Table of maximum atomic spin moment and density of states near the Fermi level for films with (11-20) faces

I calculated the maximum atomic spin moment and density of states near the Fermi level of 8 films with (11-20) faces with r2SCAN, using VASP 6.6.1, and collected the results in the following table. All crystals had first been relaxed with PBEsol, and these structures were then used for the calculations.

```
crystal	crystal structure	film	max. spin moment of an atom (μB)	DOS within 0.2 eV of the Fermi level (states/eV per atom)
FeNi(11-20)	WC type	4.9 Å	3.129	0.639
Fe2Si(11-20)	P-3m1	7.8 Å	2.813	0.731
NiCu3(11-20)	R-3m	7.5 Å	0.623	0.478
SrMn2As2(11-20)	P-3m1	4.0 Å	3.610	0.376
TiCrSb2(11-20)	P-3m1	4.0 Å	3.592	0.653
MnCo(11-20)	WC type	4.9 Å	3.769	0.903
CoNiRu(11-20)	P3m1	5.1 Å	2.036	1.212
CoRu(11-20)	R-3m	5.2 Å	1.894	1.172
```

MnCo(11-20) came out with the largest maximum atomic spin moment, 3.769 μB, and NiCu3(11-20) with the smallest maximum atomic spin moment, 0.623 μB. The density of states near the Fermi level and the maximum atomic spin moment did not appear to be related in any clear way.